### Volume per atom and density of states near the Fermi level of crystals of space group I422

We calculated the volume per atom and density of states near the Fermi level of 10 crystals of space group I422 with PBEsol, running the calculations in VASP. The table gathers the results.

| crystal | volume per atom (Å³) | DOS within 0.2 eV of the Fermi level (states/eV per atom) |
|---|---|---|
| ScNbGe4 | 18.50 | 0.39 |
| Na4MgAu | 27.55 | 0.40 |
| Ga4CuIr | 15.25 | 0.43 |
| In4NiAg | 19.78 | 0.46 |
| Na4MgCd | 30.75 | 0.46 |
| GaIn3P4 | 19.35 | 0.53 |
| MnFeSn4 | 18.41 | 0.62 |
| ScNbPb4 | 25.18 | 0.71 |
| ScNbSn4 | 22.91 | 0.74 |
| Cr4BC | 8.88 | 0.85 |

For volume per atom and density of states near the Fermi level, this table shows no clear relation. For density of states near the Fermi level, the table runs from 0.39 states/eV per atom for ScNbGe4 up to 0.85 states/eV per atom for Cr4BC. For ScNbGe4, the volume per atom is 18.50 Å³ and the density of states near the Fermi level is 0.39 states/eV per atom. For MnFeSn4, the volume per atom is 18.41 Å³, close to that of ScNbGe4, but the density of states near the Fermi level is 0.62 states/eV per atom.